For 15 crystals of space group P3m1, the band gaps were calculated with HSE06, using PySCF 2.15.1. The results are collected in the table that follows. The geometries were not optimised in these calculations but taken from an earlier relaxation with r2SCAN. The mean atomic mass in the table is not a result of the calculations. It follows directly from the chemical formula.

```
crystal     mean atomic mass (u)  band gap (eV)
Hg3TeSe2                     148          0.000
ZnHg2Te3                     142          0.337
Hg2SeS                       128          0.000
Zn3HgTe4                     113          1.089
Cd2HgSe3                     110          0.456
GaInSb2                      107          0.000
AlInBiP                       95          0.000
Zn2Hg2SeS3                    88          0.885
GaAlSb2                       85          0.682
BaTiSe3                       84          1.131
CsKSn2P2                      79          1.160
AlInAsP                       62          1.931
YScInN3                       48          2.139
BaTiO3                        47          3.414
ScGaN2                        36          3.231
```

For the 6 members of the table that contain mercury, the mean band gap comes to 0.461 eV. The other crystals reach a mean of 1.521 eV. As a rule, though not without exceptions, the band gap falls as the mean atomic mass rises. The tendency does not hold everywhere. For Zn3HgTe4, the mean atomic mass is 113 u, above the 95 u of AlInBiP, but the band gap of Zn3HgTe4, 1.089 eV, is larger than that of AlInBiP, 0.000 eV.